Below are the calculated distance to the site's neighbours, change in volume per atom and maximum gap near the Fermi level of 12 point defects in crystals that contain phosphorus. All values were obtained with r2SCAN in GPAW 26.7.0.

| crystal | crystal structure | defect | mean distance to neighbours (Å) | change in volume (%) | max. gap near the Fermi level (eV) |
|---|---|---|---|---|---|
| Al4As3P | Pmm2 | 6.25% Pb | 2.75 | 2.488 | 1.021 |
| GaP | zinc blende | 12.5% Ge | 2.41 | 1.584 | 1.353 |
| Na3AlP2 | Ibam | 12.5% Te | 2.84 | 5.199 | 1.799 |
| Al2AsP | P-4m2 | 25% Te | 2.70 | 2.654 | 1.423 |
| NbFeP | half-Heusler | 25% Te | 2.49 | 5.977 | 0.508 |
| Al3As2P | Imm2 | Sn-doped, cell of 30 atoms | 2.58 | 1.113 | 1.775 |
| SrZn2P2 | P-3m1 | Cu-doped, cell of 30 atoms | 2.43 | -0.775 | 0.996 |
| Al2GaAs2P | Pm | Ge-doped, cell of 24 atoms | 2.46 | 1.348 | 1.258 |
| Al4AsP3 | Pm | 25% Zn | 2.39 | -0.870 | 1.811 |
| Al5InP6 | P3m1 | 16.7% C | 2.16 | -7.438 | 1.139 |
| AlGeP | P3m1 | Pb-doped, cell of 24 atoms | 2.60 | 2.636 | 0.462 |
| CdP2 | I4_122 | 12.5% Ag | 2.57 | -0.785 | 0.887 |

In these data, the maximum gap near the Fermi level gives no clear indication of the change in volume per atom. Crystals that contain arsenic, 5 in number, average a maximum gap near the Fermi level of 1.458 eV. The rest average 1.021 eV. The maximum gap near the Fermi level of Na3AlP2 with 12.5% Te (1.799 eV) is close to that of Al4AsP3 with 25% Zn (1.811 eV), whereas the change in volume per atom differs markedly, at 5.199 % and -0.870 %. The largest maximum gap near the Fermi level in the table belongs to Al4AsP3 with 25% Zn, at 1.811 eV. The smallest maximum gap near the Fermi level belongs to Pb-doped AlGeP, at 0.462 eV.